Density of states at the Fermi level and net spin moment per atom of crystals that contain carbon

Unnamed-code calculations at the r2SCAN level were carried out for 6 crystals that contain carbon, and the resulting density of states at the Fermi level and net spin moment per atom are tabulated below. Unlike the other values, the mean atomic mass follows from the chemical formula.

```
crystal	mean atomic mass (u)	DOS at the Fermi level (states/eV per atom)	net moment per atom (μB)
VSiC2 (P-4m2)	25.8	0.385	0.249
ErVC2 (R-3m)	60.6	0.227	0.748
ErTaC2 (R-3m)	93.1	1.490	0.739
ErZrC2 (R-3m)	70.6	0.455	0.746
ErNbC2 (R-3m)	71.0	1.479	0.735
Fe4C (Pm-3m)	47.1	0.697	2.129
```

Crystals with a higher density of states at the Fermi level tend to have a higher mean atomic mass as well. This tendency is not followed by VSiC2 and ErVC2. Although VSiC2 has the higher density of states at the Fermi level (0.385 states/eV per atom against 0.227 states/eV per atom), its mean atomic mass is lower (25.8 u against 60.6 u). When one element is replaced by its heavier group homologues, as in ErVC2 0.227 states/eV per atom, ErNbC2 1.479 states/eV per atom, ErTaC2 1.490 states/eV per atom, the density of states at the Fermi level is found to increase at each step.